## Band gaps of crystals that contain fluorine

For 9 crystals that contain fluorine, the band gaps listed here come from calculations with r2SCAN, carried out in GPAW. The mean atomic mass does not come from the calculations at all but simply from the composition in the formula.

```
crystal    structure  mean atomic mass (u)  band gap (eV)
Ba2NF          P-3m1                    77            1.8
Tl3GeF7       P4/mbm                    74            3.9
Rb2AgBiF6      Fm-3m                    60            2.8
Cs2TeBrF6      Fm-3m                    59            0.0
ZrF         P4_2/mmc                    55            0.0
Cs2SeBrF6      Fm-3m                    54            0.0
Cs2SBrF6       Fm-3m                    49            0.0
Mg3HgF8         P2/m                    35            3.5
NaScF4          R-3m                    24            6.9
```

In this set of crystals, the mean atomic mass does not appear to depend in any clear way on the band gap. Calculations like these do not establish that every crystal listed can be made, and some exist only as theoretical proposals.